This table holds calculated band gaps for 17 crystals of space group P6_3/mmc. The calculations used HSE06@PBE as implemented in GPAW. Geometries come from an earlier relaxation with PBE. Mean atomic mass: from the formula, not computed.

| crystal | band gap (eV) | mean atomic mass (u) |
|---|---|---|
| K3P | 0.8 | 37.07 |
| Na3Sb | 1.0 | 47.68 |
| Li3Sb | 1.0 | 35.65 |
| Li3As | 1.2 | 23.94 |
| Na2Se | 1.9 | 41.65 |
| Cs2O | 2.1 | 93.94 |
| Ba3BAsO3 | 2.3 | 68.21 |
| NaGaO2 | 2.6 | 31.18 |
| Zn4GaInO7 | 2.7 | 42.93 |
| Cs2Se | 2.7 | 114.93 |
| KLiO | 4.1 | 20.68 |
| AlN | 4.5 | 20.49 |
| NaLiO | 4.5 | 15.31 |
| CaHCl | 5.1 | 25.51 |
| CsMgBr3 | 5.2 | 79.39 |
| LiAlO2 | 5.4 | 16.48 |
| RbF | 6.8 | 52.23 |

Of all entries, RbF shows the largest band gap (6.8 eV) and K3P the smallest band gap (0.8 eV). Sorting by the mean atomic mass gives no recognizable order in the band gap.